In this experiment 9 point defects in crystals that contain tantalum were calculated with TPSS in VASP, and their distance to the site's neighbours and change in volume per atom are set out below.

| crystal | crystal structure | defect | mean distance to neighbours (Å) | change in volume (%) |
|---|---|---|---|---|
| Ta2Nb4CN2 | C2 | 25% Pb | 2.5637 | 6.8 |
| Ta2O5 | Cmmm | 25% Mo | 1.9801 | -0.6 |
| TaNbN2 | P-6m2 | Bi-doped, cell of 48 atoms | 2.4251 | 1.7 |
| Ta3Mo3N4 | P4mm | 25% P | 2.6186 | 10.7 |
| TaNbC2 | P-6m2 | 25% P, +1.5% biaxial strain in the (0001) plane | 2.5417 | 6.1 |
| Ta3WC2 | P3m1 | Nb-doped, cell of 24 atoms | 2.2016 | 0.2 |
| TaWMo2P4 | Pmm2 | 25% B | 2.3678 | -5.3 |
| Ta2AlMoN2 | P4mm | S-doped, cell of 24 atoms | 2.4293 | 4.0 |
| TaNb2N3 | P-6m2 | 16.7% O | 2.3094 | 0.6 |

The distance to the site's neighbours and the change in volume per atom broadly go together: crystals whose distance to the site's neighbours is larger mostly have a larger change in volume per atom. TaWMo2P4 with 25% B and Nb-doped Ta3WC2 do not fit the pattern. With 2.3678 Å, TaWMo2P4 with 25% B has a larger distance to the site's neighbours than Nb-doped Ta3WC2 with 2.2016 Å, yet the change in volume per atom of TaWMo2P4 with 25% B (-5.3 %) is smaller than that of Nb-doped Ta3WC2 (0.2 %). Ta3Mo3N4 with 25% P shows the largest distance to the site's neighbours in the table (2.6186 Å), Ta2O5 with 25% Mo the smallest (1.9801 Å). Averaged over the 5 crystals that contain nitrogen, the distance to the site's neighbours is 2.4692 Å, against 2.2728 Å for the others.